# Calculated band gap and density of crystals of space group Pmm2 that contain oxygen

For 11 crystals of space group Pmm2 that contain oxygen, the band gap and density were calculated with PBE, using SIESTA. The results are given in the table below.

| crystal | band gap (eV) | density (g/cm³) |
|---|---|---|
| ZrHClO | 0.0 | 4.2 |
| Al2SnPbO6 | 0.0 | 4.2 |
| BaZr2PbO6 | 3.3 | 6.8 |
| CdCuSnO3 | 0.0 | 5.2 |
| Sr2ScTaO6 | 1.4 | 6.1 |
| Sr2ZrSnO6 | 2.0 | 5.6 |
| BNO2 | 0.3 | 2.5 |
| BaHf2SnO6 | 3.2 | 8.0 |
| ZrTiPb2O6 | 2.4 | 7.6 |
| Ba2NbSnO6 | 0.0 | 6.4 |
| ScTaPb2O6 | 2.6 | 8.7 |

In most cases, the crystals with a higher density are also those with a larger band gap. The tendency does not hold for every pair. For CdCuSnO3, the density is higher than for BNO2 (5.2 g/cm³ and 2.5 g/cm³), but the band gap is smaller (0.0 eV and 0.3 eV). A further exception is Ba2NbSnO6. Its density of 6.4 g/cm³ is higher than the 5.6 g/cm³ of Sr2ZrSnO6, yet its band gap, 0.0 eV, is smaller than that of Sr2ZrSnO6 (2.0 eV). Whether all of these crystals can actually be made is not settled by calculations of this kind, and some exist only on paper.